Here we list 9 films that contain silicon together with their density of states near the Fermi level and work function. The values are results of PBEsol calculations that we run in VASP. We take the structures from an earlier relaxation with PBE.

| crystal | crystal structure | film | DOS within 0.2 eV of the Fermi level (states/eV per atom) | work function (eV) |
|---|---|---|---|---|
| CoAuSi2(100) | Pmn2_1 | 5.3 Å | 0.52 | 4.7 |
| LaIrSi3(100) | I4mm | 4.3 Å | 0.66 | 4.2 |
| PdPtSi4(11-20) | R-3m | 8.7 Å | 0.43 | 4.6 |
| TiMoSi2Ge2(100) | C2 | 4.2 Å | 0.49 | 4.6 |
| HfTiSi2(010) | P2_1/m | 3.7 Å | 0.76 | 4.2 |
| W2Si3Ge(010) | Amm2 | 6.9 Å | 0.65 | 4.4 |
| NiPtSiGe(010) | P2_1/m | 7.2 Å | 0.55 | 4.8 |
| TiCo2Si3(111) | – | 12 Å, Ti at the surface | 0.79 | 3.0 |
| Pd2SiGe(100) | Pmn2_1 | 8.7 Å | 0.41 | 4.7 |

At the top of the range for density of states near the Fermi level stands TiCo2Si3(111) with 0.79 states/eV per atom. At the bottom stands Pd2SiGe(100) with 0.41 states/eV per atom. As a rule, where the density of states near the Fermi level is higher, the work function is smaller. Compare NiPtSiGe(010) with PdPtSi4(11-20): NiPtSiGe(010) has the higher density of states near the Fermi level, 0.55 states/eV per atom against 0.43 states/eV per atom, while its work function of 4.8 eV is larger than the 4.6 eV of PdPtSi4(11-20).